# Surface energy and mean nearest-neighbour distance of films that contain iodine

Below are the surface energy and mean nearest-neighbour distance for 18 films that contain iodine, calculated with PET-MAD-S 1.6 as implemented in UPET.

| crystal | crystal structure | film | surface energy (J/m²) | mean nearest-neighbour distance (Å) |
|---|---|---|---|---|
| Zn2AsI(11-20) | P3m1 | 8.3 Å | 0.286 | 2.44 |
| CaHgI2F2(11-20) | R-3m | 3.9 Å | 0.101 | 2.40 |
| BiSI(010) | Pnma | 4.2 Å | 0.175 | 2.74 |
| CaI2(001) | Pnnm | 11.4 Å | 0.314 | 3.06 |
| Zn2As3I(001) | C2/c | 15.4 Å | 0.801 | 2.49 |
| Ca2PI(11-20) | R-3m | 17.2 Å | 0.787 | 2.93 |
| Cd2PI(11-20) | P3m1 | 8.7 Å | 0.267 | 2.58 |
| BaIF(100) | P4/nmm | 6.9 Å | 0.409 | 2.88 |
| KSr2AsI2(11-20) | P-6m2 | 6.7 Å | 0.458 | 3.20 |
| Ca4AsPI2(010) | C2/m | 4.4 Å | 0.628 | 2.83 |
| KPtS6I(11-20) | P312 | 9.2 Å | 0.098 | 2.36 |
| Li4IN(11-20) | R-3m | 5.8 Å | 0.181 | 2.07 |
| Cs2RbI3(110) | I4/mmm | 7.5 Å | 0.098 | 3.72 |
| KIO3(010) | P2_1/m | 9.6 Å | 0.238 | 1.99 |
| KI(110) | CsCl type | 15.4 Å | 0.161 | 3.67 |
| ScCu2IN2(11-20) | P-6m2 | 4.8 Å | 0.684 | 2.06 |
| CsTlICl(110) | P4mm | 7.0 Å | 0.092 | 3.11 |
| CsPbI3(010) | Pnma | 9.5 Å | 0.174 | 3.20 |

The surface energy spans from 0.092 J/m² for CsTlICl(110) up to 0.801 J/m² for Zn2As3I(001). The mean nearest-neighbour distance does not follow the surface energy in any clear way in this set. For the 3 crystals that contain phosphorus, the mean surface energy is 0.561 J/m². The rest of the table averages 0.285 J/m².